Calculations with LDA in FLEUR gave the effective electron mass and band gap of 8 crystals that contain germanium, which the table reports. Structural relaxation was done in advance, with r2SCAN+rVV10.

| crystal | structure | electron mass (mₑ) | band gap (eV) |
|---|---|---|---|
| Ge2BiSbTe5 | P3m1 | 0.092 | 0.480 |
| GeBiSbTe4 | R3m | 0.093 | 0.453 |
| GeSnBi4Te8 | C2/m | 0.121 | 0.466 |
| Ge2Bi2Se5 | P-3m1 | 0.142 | 0.335 |
| ScGe2SbTe5 | P3m1 | 0.208 | 0.439 |
| Ge2Sb2S5 | P-3m1 | 0.218 | 0.347 |
| Sc4GeTe7 | P-3m1 | 0.621 | 0.428 |
| Ge2OF2 | C2/m | 1.411 | 3.032 |

Of all entries, Ge2OF2 has the largest effective electron mass (1.411 mₑ) and Ge2BiSbTe5 the smallest effective electron mass (0.092 mₑ). The table shows no clear relation between the effective electron mass and the band gap. Averaged over the 4 crystals that contain bismuth, the effective electron mass is 0.112 mₑ. For the remaining crystals it is 0.615 mₑ.

Band gaps calculated with LDA are usually smaller than measured ones.